Collected here are 9 crystals that contain gallium together with their Young's modulus, volume per atom and density, as calculated in UPET 0.3.1 with PET-MAD-S 1.6.

| crystal | Young's modulus (GPa) | volume per atom (Å³) | density (g/cm³) |
|---|---|---|---|
| GaInF6 (R-3) | 75.55 | 12.9 | 4.82 |
| GaP (R-3m) | 124.87 | 20.3 | 4.12 |
| GaAlAs2 (Cm) | 99.62 | 22.9 | 4.47 |
| AlGa2SbAs2 (Imm2) | 90.03 | 24.9 | 4.87 |
| Ga4Sb2AsP (Pm) | 93.10 | 24.9 | 5.23 |
| Al2GaInSbAs3 (P2_1) | 82.94 | 25.7 | 4.73 |
| Ga2In4Sb3As2P (C2) | 69.40 | 28.9 | 5.48 |
| Ga2In2Sb3As (Pmm2) | 64.76 | 30.2 | 5.56 |
| AlGaIn4Sb6 (Cm) | 59.27 | 33.0 | 5.40 |

The Young's modulus ranges from 59.27 GPa for AlGaIn4Sb6 up to 124.87 GPa for GaP. Crystals with a higher Young's modulus tend to have a lower density. Not every pair fits, however. Compared with GaInF6, Ga4Sb2AsP has the higher Young's modulus, 93.10 GPa against 75.55 GPa, and still its density of 5.23 g/cm³ is higher than the 4.82 g/cm³ of GaInF6. Averaged over the 5 crystals that contain indium, the Young's modulus comes to 70.38 GPa. For the remaining crystals the mean is 101.91 GPa.